## Calculated Debye temperature and lattice parameter a for crystals with the Heusler structure

Calculated quantities: Debye temperature and lattice parameter a. Set: 13 crystals with the Heusler structure. Method: LDA. Program: VASP 6.6.1.

```
crystal	elastic Debye temperature (K)	a (Å)
LiCo2Si	692.37	5.359
MnCo2Si	588.73	5.513
MnCrAl2	541.48	5.845
TiAlNi2	485.92	5.774
LiIr2Si	451.79	5.740
AlOs2Mo	398.80	6.077
TiNbRu2	375.21	6.150
ScInCu2	354.53	6.248
TiInCu2	351.94	6.100
Ti2MnCr	340.20	5.864
LiAlAg2	322.48	6.168
HfInCu2	305.31	6.248
LiAlAu2	248.50	6.156
```

Debye temperature ranges from 248.50 K for LiAlAu2 to 692.37 K for LiCo2Si. A larger lattice parameter a is mostly accompanied by a lower Debye temperature. Compare TiNbRu2 (lattice parameter a 6.150 Å, Debye temperature 375.21 K) with Ti2MnCr (lattice parameter a 5.864 Å, Debye temperature 340.20 K). Here the crystal with the larger lattice parameter a has the higher Debye temperature. Another exception occurs for ScInCu2 relative to LiAlAu2. Lattice parameter a: 6.248 Å for ScInCu2, 6.156 Å for LiAlAu2, so the lattice parameter a of ScInCu2 is larger. Debye temperature: 354.53 K for ScInCu2, 248.50 K for LiAlAu2, so the Debye temperature of ScInCu2 is higher.